The minimum direct gaps of crystals of space group F-43m

In the table below are the minimum direct gaps of 6 crystals of space group F-43m. These values were not taken from elsewhere but calculated by us with PBEsol in ABINIT 10.8.3. Structural relaxation had already been carried out with PBE before these values were calculated. No calculation stands behind the mean atomic mass, which we obtained from the formula of each crystal.

| crystal | mean atomic mass (u) | minimum direct gap (eV) |
|---|---|---|
| TlIO4 | 65.88 | 2.6 |
| GaCo4AuS8 | 54.21 | 0.5 |
| Ga8AsP7 | 53.10 | 1.3 |
| TlClO4 | 50.64 | 4.5 |
| SnSiO4 | 35.13 | 2.8 |
| TiSiO4 | 23.32 | 4.2 |

The largest minimum direct gap in the table belongs to TlClO4 (4.5 eV), and the smallest to GaCo4AuS8 (0.5 eV). As the minimum direct gap becomes larger, the mean atomic mass generally becomes lower, though a few crystals may depart from this pattern. This tendency does not hold everywhere. TlIO4 has a larger minimum direct gap than GaCo4AuS8 (2.6 eV against 0.5 eV), yet its mean atomic mass of 65.88 u is higher than the 54.21 u of GaCo4AuS8.